Transverse speed of sound and mean nearest-neighbour distance for crystals of four elements

The following values are calculated, not measured: transverse speed of sound and mean nearest-neighbour distance for 13 crystals of four elements, obtained with r2SCAN in the unnamed code.

| crystal | transverse speed of sound (km/s) | mean nearest-neighbour distance (Å) |
|---|---|---|
| Rb2CuAuO2 (C2/m) | 1.2 | 2.1922 |
| Zn2Cd3Hg3Se8 (Cmm2) | 1.6 | 2.5427 |
| ZnAg2SiSe4 (I-4) | 1.7 | 2.4038 |
| ZnCd3Te2Se2 (Fmm2) | 1.7 | 2.6001 |
| ZnAg2SnS4 (Pmn2_1) | 1.9 | 2.3952 |
| InCuSeS (Pm) | 2.2 | 2.3787 |
| MgTaVO6 (Amm2) | 2.3 | 1.7910 |
| HfTiPb2O6 (P4mm) | 2.4 | 2.0407 |
| AlGa2In3As6 (C222) | 2.6 | 2.5154 |
| Al6Co2RhRu3 (Cmmm) | 4.1 | 2.5188 |
| Al4Co2RhRu (I4/mmm) | 4.3 | 2.5040 |
| Zr2TiNbN4 (P-6m2) | 4.6 | 2.2046 |
| Zr2NbCN2 (P3m1) | 4.8 | 2.2550 |

At the upper end of the transverse speed of sound values is Zr2NbCN2 with 4.8 km/s. At the lower end is Rb2CuAuO2 with 1.2 km/s. Within this table, knowing the transverse speed of sound of a crystal tells one little about its mean nearest-neighbour distance. For the 4 crystals that contain zinc, the transverse speed of sound averages 1.7 km/s. The remaining crystals average 3.2 km/s.